Calculated here with r2SCAN+rVV10 in the unnamed code: mean nearest-neighbour distance, density and band gap of 13 crystals of space group R-3 that contain oxygen, one row per crystal. Caveat: calculations of this kind say nothing about whether each of these crystals can be made. Some exist only on paper.

```
crystal,mean nearest-neighbour distance (Å),density (g/cm³),band gap (eV)
La2O3,2.38,5.803,3.9
CaPbO3,2.18,6.859,2.0
In2O3,2.11,6.924,1.8
ZnPbO3,2.06,8.771,0.3
Sc2O3,2.05,3.755,4.7
ZnSnO3,2.02,6.827,2.2
Li2TaNbO6,1.97,6.073,3.3
CaTiO3,1.96,3.764,4.2
Li2NbBiO6,1.96,6.177,2.0
Y2ZnNiO6,1.95,6.244,1.6
ZnGeO3,1.89,6.317,3.2
MnNiO3,1.89,5.826,1.8
ZnSiO3,1.81,5.280,4.8
```

ZnPbO3 has the highest density of the set, 8.771 g/cm³, while the lowest density is that of Sc2O3, 3.755 g/cm³. Sorting by band gap roughly reverses the order by density, with a larger band gap usually meaning a lower density. An exception is ZnGeO3 against MnNiO3. Its band gap is larger (3.2 eV against 1.8 eV), yet its density is higher (6.317 g/cm³ against 5.826 g/cm³).